**Work function and surface energy across films that contain tantalum**

This table holds work function and surface energy for 8 films that contain tantalum. The values come from r2SCAN calculations in VASP.

| crystal | crystal structure | film | work function (eV) | surface energy (J/m²) |
|---|---|---|---|---|
| TiTaNb2C4(110) | P4mm | 6.6 Å | 3.45 | 1.6 |
| Ta4NbC4(001) | I4/m | 6.7 Å | 3.51 | 1.9 |
| Ta8Pd(100) | I4/mmm | 4.8 Å | 3.73 | 3.1 |
| Ta2C(10-10) | CdI2 type | 8.0 Å | 3.75 | 3.8 |
| Ta2AlC(10-10) | P6_3/mmc | 13.3 Å | 4.23 | 3.1 |
| Ta3WMo2(110) | P4/mmm | 9.0 Å | 4.72 | 2.9 |
| TaNbP2(010) | Imm2 | 6.7 Å | 4.85 | 2.8 |
| TaPt3(100) | Pmmn | 9.1 Å | 5.07 | 2.0 |

No clear trend links surface energy and work function across these crystals. Mean surface energy: 2.1 J/m² for the 3 crystals that contain niobium, 3.0 J/m² for the rest.